## Calculated densities of states near the Fermi level for crystals of four elements

The table lists the densities of states near the Fermi level of 14 crystals of four elements, calculated with PW91 in FLEUR MaX-R8.1. Structural relaxation preceded these calculations and used PBEsol. No calculation is needed for the mean atomic mass, which the formula fixes.

```
crystal,DOS within 0.2 eV of the Fermi level (states/eV per atom),mean atomic mass (u)
TiNbAl2Rh4 (Pmm2),0.72,75.80
ZrTi2TaSi4 (Pm),0.45,60.03
Ba2CuHgO4 (P4/mmm),0.09,75.35
TiNiSiGe (Pm),0.60,51.82
Ti2TaNbSi4 (Pmm2),0.54,60.24
Ta3VC2N2 (P3m1),0.58,80.73
Hf2WCN2 (P3m1),0.50,96.81
CoNiSiGe (P2_1),0.45,54.59
TaNiSiGe (Pm),0.42,85.09
ZrHfTiN3 (P3m1),0.34,59.93
TiAg2HgO4 (P-3m1),0.96,66.02
NaSr2OsS6 (Fm-3m),0.89,58.08
NbVCN (P3m1),0.50,42.47
La2ZnNiSb4 (P-4m2),0.32,111.12
```

No clear link between the density of states near the Fermi level and the mean atomic mass appears in these data. At 0.96 states/eV per atom, the density of states near the Fermi level of TiAg2HgO4 is the highest in the table. That of Ba2CuHgO4, at 0.09 states/eV per atom, is the lowest.